Table of density and volume per atom for crystals of three elements

Using VASP and LDA, the density and volume per atom were calculated for 11 crystals of three elements, as listed in the table below. The mean atomic mass in the table is not a calculated result. It follows directly from the formula.

```
crystal         structure  density (g/cm³)  volume per atom (Å³)  mean atomic mass (u)
NaTiTe3  cubic perovskite             5.07                  29.7                    91
NaTlS2              P-4m2             4.56                  26.5                    73
GaInAs2             P-4m2             5.62                  24.7                    84
GaAlAs2             P-4m2             4.59                  22.3                    62
ZnGeAs2             P-4m2             5.47                  21.8                    72
LuMnIn              P-6m2             9.59                  19.9                   115
CsAuF3   cubic perovskite             7.59                  16.9                    77
SrZrO3   cubic perovskite             5.47                  13.8                    45
HfPbO3   cubic perovskite            10.65                  13.5                    87
In2CdO4            spinel             7.13                  13.5                    58
ScTaN               P-3m1             9.87                  13.5                    80
```

As a rule, the density goes down as the volume per atom goes up, though not in every case. LuMnIn and SrZrO3 go against this: LuMnIn has a volume per atom of 19.9 Å³ and SrZrO3 one of 13.8 Å³, but the density is 9.59 g/cm³ for LuMnIn and 5.47 g/cm³ for SrZrO3, so that of LuMnIn is higher. Why is LuMnIn denser than SrZrO3 when its atoms have more room? Its average atomic mass is higher, 115 u against 45 u. Density equals mean atomic mass divided by volume per atom, so the heavier atoms are enough to give LuMnIn the higher value. Of all the crystals listed, HfPbO3 comes out with the highest density (10.65 g/cm³), while NaTlS2 has the lowest (4.56 g/cm³). Averaged over the 3 crystals that contain arsenic, the density is 5.23 g/cm³. For the rest it is 7.49 g/cm³.